For 7 point defects in crystals that contain tellurium, the table gives the maximum shift of a host atom, gap between filled and empty levels, defect formation energy and outward shift of the neighbours. The calculations used PBE as implemented in VASP 6.6.1.

| crystal | crystal structure | defect | max. shift of a host atom (Å) | gap between filled and empty levels (eV) | defect formation energy (eV) | mean outward shift of neighbours (Å) |
|---|---|---|---|---|---|---|
| BaAl4PbTe8 | P422 | Te vacancy, cell of 27 atoms | 0.41 | 1.273 | 2.27 | −0.2 |
| TeO2 | P4_32_12 | O vacancy, cell of 23 atoms | 0.23 | 1.403 | 0.98 | −0.2 |
| Zn3TeSeS | P3m1 | S vacancy, +0.75% biaxial strain in the (0001) plane, cell of 23 atoms | 0.74 | 0.661 | 3.08 | 0.0 |
| Sb2As2Te3Se3 | – | As-on-Se antisite (next to 1 Sb), sheet, cell of 30 atoms | 0.23 | 0.000 | 1.13 | 0.0 |
| K2Te | antifluorite | K vacancy, cell of 23 atoms | 0.14 | 0.000 | 2.61 | 0.1 |
| CdPb5TeS5 | Cm | Pb vacancy (site 5 of 5), cell of 23 atoms | 0.83 | 0.825 | 1.77 | 0.2 |
| CdHgTeSe | R3m | Hg-on-Se antisite, cell of 28 atoms | 0.64 | 0.000 | 2.52 | 0.3 |

The gap between filled and empty levels tends to be smaller in crystals whose outward shift of the neighbours is larger. The tendency does not hold for the Pb vacancy in CdPb5TeS5 and the As-on-Se antisite in Sb2As2Te3Se3. Although the outward shift of the neighbours of the Pb vacancy in CdPb5TeS5 is larger (0.2 Å against 0.0 Å), its gap between filled and empty levels is larger (0.825 eV against 0.000 eV). The defects are neutral. Their energies are for atoms exchanged with the pure elements.